## Calculated density of states near the Fermi level and work function for films with (010) faces

Below are the density of states near the Fermi level and work function of 15 films with (010) faces. All values were calculated with PBE using CP2K 2026.2. For the geometry, we relied on structures relaxed earlier with PBEsol.

| crystal | crystal structure | film | DOS within 0.2 eV of the Fermi level (states/eV per atom) | work function (eV) |
|---|---|---|---|---|
| Al3Ni2Pt(010) | Cmmm | 12.3 Å | 0.400 | 4.9 |
| HfTi2N3(010) | C2/c | 13.8 Å | 0.432 | 3.0 |
| NiPt5SiGe3(010) | Amm2 | 5.2 Å | 0.440 | 5.1 |
| PtIrSi2(010) | P2_1/m | 5.3 Å | 0.444 | 4.9 |
| Zr3Ru2WSi3(010) | Amm2 | 17.7 Å | 0.519 | 4.0 |
| ZrHfN2(010) | C2/m | 8.0 Å | 0.554 | 3.2 |
| ZrSi(010) | Pnma | 3.8 Å | 0.593 | 4.0 |
| TaNbC2(010) | C2/m | 4.7 Å | 0.608 | 4.1 |
| Co2AsP(010) | Pmn2_1 | 10.4 Å | 0.697 | 4.6 |
| Nb2GeS(010) | Imm2 | 3.5 Å | 0.822 | 4.7 |
| Hf2SiSn(010) | P2_1/m | 3.9 Å | 0.840 | 4.3 |
| Pt2Mo(010) | Immm | 7.9 Å | 0.949 | 4.9 |
| WMo2(010) | Fmmm | 4.4 Å | 1.030 | 4.5 |
| Zr2GaBi(010) | Amm2 | 5.9 Å | 1.081 | 3.8 |
| CaZrCo4Si4(010) | C2/m | 3.8 Å | 1.098 | 4.2 |

CaZrCo4Si4(010) comes out on top for density of states near the Fermi level with 1.098 states/eV per atom, while Al3Ni2Pt(010) sits at the bottom with 0.400 states/eV per atom. We see no clear relation between the density of states near the Fermi level and the work function in this table.